## Comparing transverse speed of sound, elastic constant C12 and shear modulus across crystals that contain palladium

The table lists the transverse speed of sound, elastic constant C12 and shear modulus of 15 crystals that contain palladium. All values were calculated with PET-OMat-S in UPET.

```
crystal       structure  transverse speed of sound (km/s)  C12 (GPa)  shear modulus (GPa)
PdRu             P4/mmm                               3.1      147.4               115.33
Fe4Ni2PdPt       P4/mmm                               2.8      128.3                85.76
CoPdPt             P3m1                               2.4      139.1                78.79
Co2NiPd2            R3m                               2.7      136.2                75.05
Fe2Pd3Pt3         P-4m2                               2.2      142.2                72.01
Co2AgPd           P-6m2                               2.4      119.4                55.63
MnCo2Pd2            R3m                               2.4       94.0                54.15
Ti2ZnPd            P4mm                               2.7      108.8                52.77
MnPd3        Cu3Au type                               2.2      123.8                48.70
ZrHfAl2Pd2        P-62m                               2.4       89.3                47.35
NiPd5             P-3m1                               2.0      133.2                45.97
MgPd3        Cu3Au type                               1.8      120.3                30.36
NiPdGe4            R-3m                               1.9       82.5                25.15
Hg2PdPt3Te6       P-3m1                               1.4       43.5                19.46
HgPd2Se3          P-3m1                               1.4       35.2                15.57
```

The shear modulus is highest for PdRu, at 115.33 GPa. It is lowest for HgPd2Se3, at 15.57 GPa. In most cases, a higher shear modulus goes with a higher transverse speed of sound. There may be exceptions. Compare CoPdPt with Ti2ZnPd. The shear modulus is higher for CoPdPt (78.79 GPa) than for Ti2ZnPd (52.77 GPa). But the transverse speed of sound of CoPdPt (2.4 km/s) is lower than that of Ti2ZnPd (2.7 km/s).